Below are the densities of states near the Fermi level for 14 crystals that contain scandium, calculated with revPBE as implemented in FLEUR. Before these calculations, all structures had been relaxed with PBEsol. The mean atomic mass is included for reference and follows from the formula, not from any calculation.

```
crystal	structure	mean atomic mass (u)	DOS within 0.2 eV of the Fermi level (states/eV per atom)
ScBr2	fluorite	68	1.91
ScI2	fluorite	100	1.83
ScCl2	fluorite	39	1.82
YSc3N	Pm-3m	48	1.62
Sc3AgN	Pm-3m	51	1.45
ScTiIr4	F-43m	144	0.82
ScTi3O4	Cmmm	32	0.54
La2ScTiO6	Fm-3m	47	0.47
Sc3AlN	Pm-3m	35	0.46
Li2ScAg2	C2/m	55	0.45
ScTi3N4	Cmmm	31	0.38
ScAl3	Cu3Au type	31	0.31
ScTi3C4	Cmmm	30	0.27
ScH2	fluorite	16	0.23
```

ScBr2 has the highest density of states near the Fermi level in the table at 1.91 states/eV per atom, while ScH2 has the lowest at 0.23 states/eV per atom. On the whole, a higher mean atomic mass goes along with a higher density of states near the Fermi level in this set.

The trend breaks for Li2ScAg2 relative to ScCl2, where a higher mean atomic mass (55 u rather than 39 u) comes with a density of states near the Fermi level that is lower, namely 0.45 states/eV per atom rather than 1.82 states/eV per atom. ScTiIr4 and ScBr2 also go against the trend: ScTiIr4 has the higher mean atomic mass (144 u against 68 u), yet its density of states near the Fermi level is lower, at 0.82 states/eV per atom compared with 1.91 states/eV per atom for ScBr2.